Calculated electron affinity, band gap and ionisation energy of films with (11-20) faces

We calculated the electron affinity, band gap and ionisation energy of 13 films with (11-20) faces with RPBE, using GPAW 26.7.0, and collected the results in the table below. The geometries come from an earlier relaxation with PBEsol.

| crystal | crystal structure | film | electron affinity (eV) | band gap (eV) | ionisation energy (eV) |
|---|---|---|---|---|---|
| GaBP2(11-20) | P3m1 | 3.5 Å | 4.0 | 1.3 | 5.320 |
| AlN(11-20) | P6_3/mmc | 16.5 Å | 2.3 | 2.1 | 4.391 |
| LiTaO3(11-20) | R3c | 10.3 Å | 3.3 | 3.4 | 6.612 |
| AlAs(11-20) | wurtzite | 6.0 Å | 4.2 | 1.0 | 5.242 |
| In3AsP2(11-20) | P3m1 | 8.4 Å | 3.8 | 1.2 | 5.041 |
| CdZnS2(11-20) | P3m1 | 7.9 Å | 3.8 | 2.3 | 6.096 |
| TiSiC2(11-20) | P3m1 | 6.5 Å | 3.2 | 0.9 | 4.112 |
| Cu2AsBr(11-20) | P3m1 | 7.1 Å | 3.6 | 0.3 | 3.893 |
| ScAgS2(11-20) | R3m | 7.4 Å | 3.8 | 1.7 | 5.539 |
| Zn4TeS3(11-20) | P3m1 | 5.9 Å | 3.2 | 2.4 | 5.593 |
| Hg2SeS(11-20) | P3m1 | 6.4 Å | 4.2 | 1.3 | 5.526 |
| Sn2PbTe2Se(11-20) | P3m1 | 6.6 Å | 3.9 | 0.4 | 4.258 |
| Zn3Te2Se(11-20) | P3m1 | 4.2 Å | 2.5 | 2.8 | 5.327 |

Looking at the ionisation energy, LiTaO3(11-20) comes out on top with 6.612 eV, and Cu2AsBr(11-20) comes last with 3.893 eV. As a rule of thumb for this table, the higher the ionisation energy, the larger the band gap, although the trend is not strict. One exception is GaBP2(11-20) compared with AlN(11-20): GaBP2(11-20) has the higher ionisation energy of the two (5.320 eV against 4.391 eV), yet its band gap is smaller (1.3 eV against 2.1 eV). With ionisation energies of 5.242 eV and 5.327 eV, AlAs(11-20) and Zn3Te2Se(11-20) are almost level, but the band gap separates them clearly: 1.0 eV against 2.8 eV. If we take only the 4 crystals that contain sulfur, the mean ionisation energy is 5.688 eV. For the rest it is 4.911 eV.